Below are the surface energy and mean nearest-neighbour distance of 17 films with (110) faces. They come from MACE-MPA-0 calculations in MACE 0.3.16.

```
crystal         crystal structure    film  surface energy (J/m²)  mean nearest-neighbour distance (Å)
Cr(110)                       bcc  22.1 Å                   3.07                               2.4580
MgSiN2(110)                 I-42d   4.9 Å                   2.20                               1.7715
NbAlCo2(110)               P4/mmm   5.9 Å                   2.07                               2.4966
Cr2AlCo(110)                F-43m   6.1 Å                   2.06                               2.4226
Nb(110)                       bcc   4.6 Å                   2.01                               2.8100
MoSiGe(110)                  I4mm   7.0 Å                   1.59                               2.5959
HfTi3(110)                 P4/mmm  10.6 Å                   1.48                               2.7747
ZnCrFeCo(110)               F-43m   6.1 Å                   1.46                               2.4457
V2CN(110)                  P4/mmm   4.1 Å                   1.30                               1.9849
InN(110)              zinc blende   8.8 Å                   1.29                               2.1461
YCu(110)                CsCl type   9.8 Å                   0.94                               2.8528
ScAl2InN4(110)               Imma  10.8 Å                   0.85                               2.0835
Ba2Sn3O8(110)                C2/m   5.7 Å                   0.76                               2.1328
LiGd(110)               CsCl type   5.2 Å                   0.74                               3.2571
Ga2SbP(110)                Pmn2_1  10.7 Å                   0.39                               2.4310
MgCdSe2(110)                I-42d  17.0 Å                   0.36                               2.5946
TiSnS4(110)                  Imma   7.6 Å                   0.32                               2.4145
```

Mean nearest-neighbour distance and surface energy vary without a clear pattern across the table.